# Volume per atom, formation energy and density for a set of crystals that contain nitrogen

Using the unnamed code with PBE, we obtained the volume per atom, formation energy and density of 11 crystals that contain nitrogen, listed below. Unlike the other columns, the mean atomic mass follows from the composition.

\begin{tabular}{lrrrr}
\hline
crystal & volume per atom (Å³) & mean atomic mass (u) & formation energy (eV/atom) & density (g/cm³) \\
\hline
Au4N3F3 (C2) & 15.479 & 88.69 & 0.40 & 9.5 \\
Zn2GeSnN4 (Pc) & 12.806 & 47.27 & -0.03 & 6.1 \\
HfRuN2 (P-6m2) & 11.076 & 76.89 & -0.12 & 11.5 \\
LaPd3I2N2 (Cc) & 24.313 & 92.50 & -0.21 & 6.3 \\
Ti2NbMo3N6 (P3m1) & 10.053 & 46.71 & -0.79 & 7.7 \\
ZrNb2Cr2N5 (Imm2) & 10.371 & 45.11 & -0.88 & 7.2 \\
HfTaN2 (P4/nmm) & 11.258 & 96.86 & -1.24 & 14.3 \\
Sc3InN4 (P-6m2) & 13.934 & 38.21 & -1.27 & 4.6 \\
ScAlN2 (C2) & 10.064 & 24.99 & -1.43 & 4.1 \\
Zr2Pb2N3F3 (Pmmm) & 15.423 & 69.59 & -1.48 & 7.5 \\
Zr2HfTiN4 (Cm) & 11.468 & 58.10 & -1.68 & 8.4 \\
\hline
\end{tabular}

In this set, the density spans 4.1 g/cm³ (ScAlN2) to 14.3 g/cm³ (HfTaN2). Crystals with a higher density tend to have a higher mean atomic mass as well. Compare Zr2HfTiN4 and LaPd3I2N2: the density is higher for Zr2HfTiN4 (8.4 g/cm³ against 6.3 g/cm³), while the mean atomic mass of Zr2HfTiN4 is lower (58.10 u against 92.50 u). Density is mean atomic mass over volume per atom, so the larger volume per atom of LaPd3I2N2 (24.313 Å³ against 11.468 Å³ for Zr2HfTiN4) makes it the less dense crystal despite its heavier atoms. For the 3 crystals that contain hafnium, the density averages 11.4 g/cm³. The other crystals average 6.6 g/cm³.

PBE usually gives volumes slightly larger than measured, and so densities slightly too low.